Table of minimum direct gap, electron affinity and ionisation energy: films with (11-20) faces

For 18 films with (11-20) faces, the minimum direct gap, electron affinity and ionisation energy were calculated with AM05 using SIESTA, and the table gives the results. The crystal structures were relaxed beforehand with PBEsol.

| crystal | crystal structure | film | minimum direct gap (eV) | electron affinity (eV) | ionisation energy (eV) |
|---|---|---|---|---|---|
| Li2TaNbO6(11-20) | R-3 | 5.2 Å | 3.292 | 3.47 | 6.8 |
| Al2O3(11-20) | R3m | 9.0 Å | 3.465 | 3.37 | 6.7 |
| Ga3AlN4(11-20) | P3m1 | 6.3 Å | 2.174 | 3.61 | 5.8 |
| InAgGe2O6(11-20) | R-3 | 5.2 Å | 1.189 | 4.64 | 5.6 |
| NbCuO3(11-20) | R-3c | 10.3 Å | 0.923 | 4.56 | 5.5 |
| K5Br2Cl3(11-20) | R-3m | 9.0 Å | 4.625 | 0.73 | 5.4 |
| AlInP2(11-20) | R3m | 6.0 Å | 0.543 | 4.71 | 5.2 |
| Al2GaIn2As5(11-20) | R3m | 6.2 Å | 0.514 | 4.64 | 5.0 |
| LuYO3(11-20) | P6_3/mmc | 3.6 Å | 3.451 | 1.51 | 4.9 |
| AlGaB2N4(11-20) | P3m1 | 4.3 Å | 1.585 | 3.33 | 4.9 |
| In2AsN(11-20) | P3m1 | 7.7 Å | 0.553 | 4.30 | 4.8 |
| GaInSb2(11-20) | P3m1 | 6.7 Å | 0.984 | 4.19 | 4.7 |
| GaInSbAs(11-20) | P3m1 | 8.6 Å | 1.105 | 3.61 | 4.7 |
| GaIn2Sb3(11-20) | P3m1 | 4.5 Å | 1.448 | 3.51 | 4.7 |
| ScZn2Te3H(11-20) | P-6m2 | 9.7 Å | 0.590 | 4.08 | 4.7 |
| CdSiCS(11-20) | P3m1 | 8.3 Å | 0.857 | 3.78 | 4.4 |
| ScInN2(11-20) | P3m1 | 3.5 Å | 1.915 | 2.46 | 4.3 |
| SrZn2Sb2(11-20) | P-3m1 | 6.7 Å | 0.897 | 2.92 | 3.5 |

In most pairs, the crystal with the larger electron affinity has the smaller minimum direct gap. The tendency fails for Ga3AlN4(11-20) and SrZn2Sb2(11-20). Although Ga3AlN4(11-20) has the larger electron affinity, 3.61 eV against 2.92 eV, its minimum direct gap of 2.174 eV is larger than the 0.897 eV of SrZn2Sb2(11-20).